**Table of maximum shift of a host atom and density of states near the Fermi level for point defects in crystals that contain tin**

Below are 6 point defects in crystals that contain tin. Their maximum shift of a host atom and density of states near the Fermi level were computed at the LDA level with GPAW 26.7.0.

| crystal | crystal structure | defect | max. shift of a host atom (Å) | DOS within 0.4 eV of the Fermi level (states/eV per atom) |
|---|---|---|---|---|
| Ge8Sn3C | Pm | C interstitial, cell of 25 atoms | 1.29 | 0.20 |
| SiGe10Sn | Pm | Ge interstitial, cell of 25 atoms | 1.67 | 0.19 |
| Ge3Sn | P3m1 | H interstitial, cell of 33 atoms | 0.18 | 0.17 |
| SiGe7Sn4 | P3m1 | Sn-on-Ge antisite (site 1 of 7), cell of 36 atoms | 0.15 | 0.16 |
| Si2GeSn | P3m1 | Sn-on-Si antisite (next to 3 Ge and 1 Si), cell of 32 atoms | 0.15 | 0.10 |
| SiGe6Sn | P3m1 | Ge-on-Sn antisite, cell of 32 atoms | 0.14 | 0.08 |

There is a general trend between the density of states near the Fermi level and the maximum shift of a host atom. It is not strict, but a higher density of states near the Fermi level mostly means a larger maximum shift of a host atom. The C interstitial in Ge8Sn3C and the Ge interstitial in SiGe10Sn run against this tendency. Although the C interstitial in Ge8Sn3C has the higher density of states near the Fermi level (0.20 states/eV per atom, compared with 0.19 states/eV per atom for the Ge interstitial in SiGe10Sn), its maximum shift of a host atom of 1.29 Å is smaller than the 1.67 Å of the Ge interstitial in SiGe10Sn. The highest density of states near the Fermi level in the table belongs to the C interstitial in Ge8Sn3C, at 0.20 states/eV per atom. The lowest belongs to the Ge-on-Sn antisite in SiGe6Sn, at 0.08 states/eV per atom.